Crystals of four elements compared by quasiparticle mass enhancement and maximum instantaneous d-shell moment

We calculated the quasiparticle mass enhancement and maximum instantaneous d-shell moment of 15 crystals of four elements with PBEsol+DMFT, running the calculations in w2dynamics. The table gathers the results. Before these calculations, the crystal structures had been relaxed with a different method, r2SCAN. The calculations assume a paramagnet at 600 K. The mean atomic mass is listed for convenience. It is taken from the formula, not from the calculations.

| crystal | structure | mean atomic mass (u) | mass enhancement | max. instantaneous moment of a d shell (μB) |
|---|---|---|---|---|
| In2Co6CN | Fm-3m | 60.93 | 2.0 | 1.492 |
| AlNi2Cu3O6 | C2/m | 35.92 | 1.9 | 1.776 |
| BaSrCuO3 | Pmmm | 56.08 | 1.6 | 0.903 |
| Sr2LiRuO6 | I4/m | 37.92 | 1.3 | 1.748 |
| ZrMo2CN2 | Imm2 | 53.86 | 1.2 | 1.737 |
| HfTaNbRu3 | P4mm | 125.93 | 1.2 | 1.740 |
| Al3NiIrRu | P3m1 | 72.15 | 1.2 | 1.346 |
| Ti2WMoSi4 | Pmm2 | 60.98 | 1.1 | 1.730 |
| HfNbAlN3 | P-3m1 | 56.73 | 1.1 | 1.628 |
| PtIrWMo | Pmmm | 166.77 | 1.1 | 1.742 |
| TaWMoN3 | R3 | 83.79 | 1.1 | 1.684 |
| ZrTa2MoSi2 | Fmm2 | 100.87 | 1.1 | 1.776 |
| Sc3Al3Ga2Ni | P-62m | 45.99 | 1.0 | 0.990 |
| Ta2WMoC4 | Pmm2 | 86.22 | 1.0 | 1.713 |
| PdPt3Te5Se3 | R3 | 130.55 | 1.0 | 0.804 |

Knowing the maximum instantaneous d-shell moment of a crystal in this table tells you little about its quasiparticle mass enhancement. Even with nearly equal maximum instantaneous d-shell moment, at 1.776 μB for AlNi2Cu3O6 and 1.748 μB for Sr2LiRuO6, the two crystals differ clearly in quasiparticle mass enhancement, which is 1.9 and 1.3. If we take only the crystals that contain molybdenum, there are 6 of them, and their mean maximum instantaneous d-shell moment is 1.730 μB. The remaining ones come to 1.381 μB.